The table below gives the maximum shift of a host atom and outward shift of the neighbours of 13 tungsten vacancies, calculated with PBEsol in VASP.

| crystal | crystal structure | defect | max. shift of a host atom (Å) | mean outward shift of neighbours (Å) |
|---|---|---|---|---|
| TiWCS | P-6m2 | W vacancy, cell of 31 atoms | 0.14 | −0.035 |
| W3MoSi8 | P2/m | W vacancy (site 1 of 2), cell of 23 atoms | 0.08 | −0.058 |
| HfW2 | cubic Laves | W vacancy, cell of 23 atoms | 0.10 | −0.093 |
| Al5CuWMo | P4/mmm | W vacancy, cell of 31 atoms | 0.14 | −0.011 |
| Re2W | P-3m1 | W vacancy, cell of 23 atoms | 0.58 | −0.035 |
| WN | wurtzite | W vacancy, cell of 35 atoms | 0.23 | 0.048 |
| HfWC | P3m1 | W vacancy, cell of 26 atoms | 0.07 | 0.057 |
| WC | WC type | W vacancy, cell of 35 atoms | 0.11 | 0.096 |
| ReWO6 | P4/mmm | W vacancy, cell of 31 atoms | 0.09 | 0.063 |
| TaWMoN3 | P3m1 | W vacancy, cell of 23 atoms | 0.09 | 0.055 |
| ZrWN2 | P-6 | W vacancy (site 3 of 3), cell of 35 atoms | 0.14 | 0.064 |
| Cu2PtWO6 | R-3 | W vacancy, cell of 39 atoms | 1.24 | 0.016 |
| Ir3W | P6_3/mmc | W vacancy, cell of 23 atoms | 0.04 | −0.003 |

The outward shift of the neighbours ranges from −0.093 Å for the W vacancy in HfW2 to 0.096 Å for the W vacancy in WC. Within this set of crystals, the outward shift of the neighbours cannot be read off from the maximum shift of a host atom. The 3 crystals that contain nitrogen have a mean outward shift of the neighbours of 0.056 Å, against 0.000 Å for the rest.